Calculated minimum direct gaps are tabulated for 15 crystals with the zinc-blende structure. Calculations were done with PBE0@PBE in GPAW. Relaxation of the structures was done earlier, with PBE, a different method. Mean atomic masses are taken from the formulas, not from the calculations.

```
crystal,mean atomic mass (u),minimum direct gap (eV)
BeO,12.5,9.93
BeS,20.5,7.53
AlN,20.5,5.97
BeTe,68.3,5.15
BP,20.9,4.95
BAs,42.9,4.72
AlP,29.0,4.62
ZnS,48.7,3.90
MgTe,76.0,3.78
GaN,41.9,3.39
AlAs,51.0,3.18
GaP,50.3,3.14
CdS,72.2,2.64
AlSb,74.4,2.57
SnC,65.4,1.86
```

At 9.93 eV, the minimum direct gap of BeO is the largest in the table. The smallest is that of SnC, at 1.86 eV. A larger minimum direct gap mostly goes with a lower mean atomic mass here. The trend is not followed by BeTe and GaN. The minimum direct gap of BeTe is larger (5.15 eV, against 3.39 eV for GaN), while the mean atomic mass of BeTe, at 68.3 u, is higher than the 41.9 u of GaN. One more exception concerns MgTe and SnC. The minimum direct gap is larger for MgTe (3.78 eV) than for SnC (1.86 eV), while the mean atomic mass of MgTe (76.0 u) is higher than that of SnC (65.4 u). The minimum direct gap decreases at each step down the group: AlN 5.97 eV, AlP 4.62 eV, AlAs 3.18 eV, AlSb 2.57 eV.